**Table of change in volume per atom and distance to the site's neighbours for point defects in crystals that contain caesium**

The table holds calculated change in volume per atom and distance to the site's neighbours. It covers 13 point defects in crystals that contain caesium. The method is PBE, and the program is VASP.

| crystal | crystal structure | defect | change in volume (%) | mean distance to neighbours (Å) |
|---|---|---|---|---|
| CsCl | CsCl type | Se-doped, cell of 32 atoms | 1.24 | 3.7192 |
| CsYCdSe3 | Cmcm | 16.7% Al | 0.12 | 2.4170 |
| CsLaZnTe3 | Cmcm | 16.7% Al | 0.95 | 2.7064 |
| CsBi2 | cubic Laves | Sn-doped, cell of 24 atoms | −0.10 | 3.4338 |
| CsSbS2 | P2_1/c | 6.25% Cl | 1.74 | 3.2388 |
| Cs2GeCl6 | Fm-3m | Zr-doped, cell of 36 atoms | 1.12 | 2.4860 |
| Cs3Sb2Br9 | P-3m1 | 16.7% Mg | −2.43 | 2.7507 |
| CsMgCl3 | P6_3/mmc | Ba-doped, cell of 30 atoms | 0.15 | 3.7388 |
| CsCdF3 | R-3m | Sr-doped, +3% biaxial strain in the (111) plane, cell of 40 atoms | −0.46 | 3.0147 |
| CsLiTeO4 | I-4 | Mo-doped, cell of 28 atoms | −0.18 | 1.7818 |
| Cs2LiLuCl6 | Fm-3m | Bi-doped, cell of 40 atoms | 1.41 | 2.7240 |
| CsKPtBr3Cl3 | R3m | Na-doped, cell of 36 atoms | 0.11 | 3.8092 |
| Cs2SnI6 | Fm-3m | Ti-doped, cell of 36 atoms | −1.36 | 2.7794 |

In this table, change in volume per atom and distance to the site's neighbours show no clear relation. The mean distance to the site's neighbours is 3.2954 Å for the 5 crystals that contain chlorine. For the remaining crystals it is 2.7653 Å.